Calculated maximum lasting d-shell moment, band gap and maximum instantaneous d-shell moment of crystals that contain magnesium

The table covers 9 crystals that contain magnesium. Its columns give the maximum lasting d-shell moment, band gap and maximum instantaneous d-shell moment, as calculated with PBEsol+DMFT in w2dynamics 1.1.5 on the bands of Quantum ESPRESSO 7.5. Before the calculations, all structures were relaxed with r2SCAN. The DMFT results are for the paramagnetic state at 600 K. The mean atomic mass was not computed in the calculations. It is derived from the formula.

| crystal | structure | mean atomic mass (u) | max. lasting moment of a d shell (μB) | band gap (eV) | max. instantaneous moment of a d shell (μB) |
|---|---|---|---|---|---|
| Mg4NiO5 | C2/m | 23.6 | 1.885 | 5.8 | 1.914 |
| MgTiO3 | R3c | 24.0 | 0.027 | 4.8 | 1.171 |
| MgNiO2 | P-6m2 | 28.7 | 1.896 | 3.8 | 1.924 |
| Mg4ZnNi3O8 | P-6m2 | 29.2 | 1.895 | 3.2 | 1.923 |
| Mg4Zn3NiO8 | P3m1 | 30.0 | 1.908 | 3.3 | 1.933 |
| MgZrTiO5 | Cmc2_1 | 30.4 | 0.000 | 4.5 | 1.165 |
| Mg2CrMoN4 | P-3m1 | 31.6 | 0.168 | 0.0 | 1.872 |
| MgZr2Ti | P4/mmm | 63.7 | 0.083 | 0.0 | 1.626 |
| MgTiPt2 | P4/mmm | 115.6 | 0.285 | 0.0 | 1.609 |

Of the crystals in the table, Mg4Zn3NiO8 has the largest maximum instantaneous d-shell moment, at 1.933 μB. MgZrTiO5 has the smallest, at 1.165 μB. The maximum instantaneous d-shell moment and the maximum lasting d-shell moment tend to rise together. A larger maximum instantaneous d-shell moment usually goes with a larger maximum lasting d-shell moment. Mg2CrMoN4 and MgTiPt2 are an exception. Mg2CrMoN4 has the larger maximum instantaneous d-shell moment (1.872 μB against 1.609 μB). Yet its maximum lasting d-shell moment is smaller, at 0.168 μB against 0.285 μB. Averaged over the 4 crystals that contain titanium, the maximum instantaneous d-shell moment is 1.393 μB. Averaged over the others, it is 1.913 μB.

These calculations do not tell whether each crystal can be made. Some are known only on paper.